VASP calculations at the rev-vdW-DF2 level supplied the mean nearest-neighbour distance, density and effective electron mass of the 11 crystals of three elements collected here. The mean atomic mass column is read off the formula, not computed in the runs.

```
crystal   structure  mean nearest-neighbour distance (Å)  density (g/cm³)  electron mass (mₑ)  mean atomic mass (u)
W2TeS3         P3m1                                 2.48             8.35                 0.4                  98.6
BiSI           Pnma                                 2.83             6.63                 0.3                 122.6
MgPbSe2          Cm                                 2.68             6.01                 0.1                  97.4
Zn5Ge3O8         Cm                                 1.99             5.46                 0.2                  42.0
HfSnS4        P-3m1                                 2.57             5.23                 0.4                  70.9
ZnSn7S8          Cm                                 2.56             4.92                 0.4                  72.1
GeSnS2       P2_1/c                                 2.51             4.65                 0.3                  63.9
Mg3I5Cl        P31m                                 2.76             4.20                 0.3                  82.5
NaSbS2         R-3m                                 2.81             3.82                 0.2                  52.2
Zn3SnS4          Pm                                 2.33             3.81                 0.5                  55.4
Mg3ICl5        P31m                                 2.54             2.79                 0.4                  41.9
```

At the top stands W2TeS3, whose density of 8.35 g/cm³ is the highest in the table. At the other end lies Mg3ICl5, at 2.79 g/cm³. Sorting the table by mean atomic mass reveals a broad trend: crystals with a higher mean atomic mass mostly have a higher density too. Mg3I5Cl and Zn5Ge3O8 do not fit the pattern. The mean atomic mass of Mg3I5Cl, 82.5 u, is higher than that of Zn5Ge3O8, 42.0 u, but its density is lower: 4.20 g/cm³ versus 5.46 g/cm³. Mg3I5Cl is the less dense of the two even though its atoms are heavier. The reason is that they take up more room, 32.660 Å³ per atom against 12.786 Å³ for Zn5Ge3O8. Density is mean atomic mass divided by volume per atom, so the larger volume outweighs the greater mass. The mean atomic mass of W2TeS3 is 98.6 u, almost that of MgPbSe2, 97.4 u. Their densities, 8.35 g/cm³ and 6.01 g/cm³, are clearly apart.